**Computed band gap and mean nearest-neighbour distance for crystals of space group P3m1**

This table gives calculated values, not measured ones: the band gap and mean nearest-neighbour distance of 15 crystals of space group P3m1, obtained with PBE+D3 in CP2K. Calculations of this kind do not show whether all of these crystals can be made, and some of them exist only on paper.

```json
[
  {"crystal": "Si7SnC8", "band gap (eV)": 0.956, "mean nearest-neighbour distance (Å)": 1.90},
  {"crystal": "AlGaInN3", "band gap (eV)": 0.669, "mean nearest-neighbour distance (Å)": 1.96},
  {"crystal": "AlB2AsP2", "band gap (eV)": 0.609, "mean nearest-neighbour distance (Å)": 2.03},
  {"crystal": "CdHgO2", "band gap (eV)": 0.000, "mean nearest-neighbour distance (Å)": 2.24},
  {"crystal": "MgZn5S6", "band gap (eV)": 2.163, "mean nearest-neighbour distance (Å)": 2.34},
  {"crystal": "Ga6AsP5", "band gap (eV)": 1.133, "mean nearest-neighbour distance (Å)": 2.38},
  {"crystal": "ZnCd2S3", "band gap (eV)": 1.198, "mean nearest-neighbour distance (Å)": 2.44},
  {"crystal": "GaIn2P3", "band gap (eV)": 0.442, "mean nearest-neighbour distance (Å)": 2.47},
  {"crystal": "Al4SbAs3", "band gap (eV)": 0.573, "mean nearest-neighbour distance (Å)": 2.50},
  {"crystal": "GaInAs2", "band gap (eV)": 0.000, "mean nearest-neighbour distance (Å)": 2.53},
  {"crystal": "Al2In4Sb3P3", "band gap (eV)": 0.000, "mean nearest-neighbour distance (Å)": 2.59},
  {"crystal": "In2AsP", "band gap (eV)": 0.000, "mean nearest-neighbour distance (Å)": 2.60},
  {"crystal": "In3SbAsP", "band gap (eV)": 0.000, "mean nearest-neighbour distance (Å)": 2.65},
  {"crystal": "HgCdTe2", "band gap (eV)": 0.000, "mean nearest-neighbour distance (Å)": 2.84},
  {"crystal": "BiSbTe2", "band gap (eV)": 0.000, "mean nearest-neighbour distance (Å)": 3.09}
]
```

In general, the band gap falls as the mean nearest-neighbour distance rises, although not in every case. Al4SbAs3 departs from this tendency: its mean nearest-neighbour distance is larger than that of CdHgO2 (2.50 Å against 2.24 Å), yet its band gap is larger (0.573 eV against 0.000 eV). For MgZn5S6 and Ga6AsP5, the band gap differs clearly (2.163 eV and 1.133 eV), although the mean nearest-neighbour distance is nearly the same (2.34 Å and 2.38 Å).